# Table of density and mean nearest-neighbour distance for crystals that contain gallium

The table lists the calculated density and mean nearest-neighbour distance of 6 crystals that contain gallium, obtained with AM05+U in VASP. The column of mean atomic mass comes from the formula, not from the calculations.

\begin{tabular}{lrrrr}
\hline
crystal & structure & density (g/cm³) & mean atomic mass (u) & mean nearest-neighbour distance (Å) \\
\hline
ErGa3 & Cu3Au type & 8.63 & 94.1 & 2.947 \\
GaInCu2O4 & P-3m1 & 6.33 & 47.0 & 1.894 \\
GaCdCuO3 & P3m1 & 7.39 & 48.9 & 2.091 \\
ScGaCu2O4 & P-3m1 & 5.38 & 38.2 & 1.878 \\
GaCuSeS & Cc & 5.08 & 61.1 & 2.313 \\
Ga2Cu2Se3S & C2 & 5.34 & 66.9 & 2.329 \\
\hline
\end{tabular}

Among these crystals, ErGa3 has the largest mean nearest-neighbour distance, at 2.947 Å, and ScGaCu2O4 the smallest mean nearest-neighbour distance, at 1.878 Å. Sorting by mean atomic mass gives exactly the same order of crystals as sorting by mean nearest-neighbour distance.